Reading a table of maximum atomic spin moment and distance to the site's neighbours for point defects in crystals that contain germanium

Here we look at 9 point defects in crystals that contain germanium. For each one, the maximum atomic spin moment and distance to the site's neighbours were computed with r2SCAN+rVV10, using the unnamed code, and the results are collected in the table.

| crystal | crystal structure | defect | max. spin moment of an atom (μB) | mean distance to neighbours (Å) |
|---|---|---|---|---|
| Ge2Sb2Te5 | P-3m1 | V-doped, cell of 36 atoms | 2.674 | 2.870 |
| BaSr2MgGe2O8 | P-3m1 | N-doped, cell of 28 atoms | 0.592 | 1.791 |
| Fe3Ge | Fm-3m | Ga-doped, cell of 32 atoms | 2.682 | 2.491 |
| GeO2 | rutile | Li-doped, cell of 24 atoms | 0.367 | 1.959 |
| GeBi2Te4 | R-3m | Mo-doped, cell of 28 atoms | 2.438 | 2.868 |
| GeTe | R3m | 12.5% Cr | 3.949 | 2.909 |
| GeNi2O4 | spinel | Br-doped, cell of 28 atoms | 1.667 | 2.366 |
| FeCo2Ge | Heusler | Sn-doped, cell of 32 atoms | 3.155 | 2.544 |
| GeSe | Pnma | Co-doped, cell of 32 atoms | 2.358 | 2.359 |

As a rough rule, crystals with a larger distance to the site's neighbours also tend to have a larger maximum atomic spin moment. V-doped Ge2Sb2Te5 and Sn-doped FeCo2Ge run against this tendency. V-doped Ge2Sb2Te5 has the larger distance to the site's neighbours of the two (2.870 Å and 2.544 Å), while its maximum atomic spin moment is smaller (2.674 μB and 3.155 μB). Group the crystals by whether they contain oxygen. The 3 that do have a mean distance to the site's neighbours of 2.039 Å, the others one of 2.673 Å.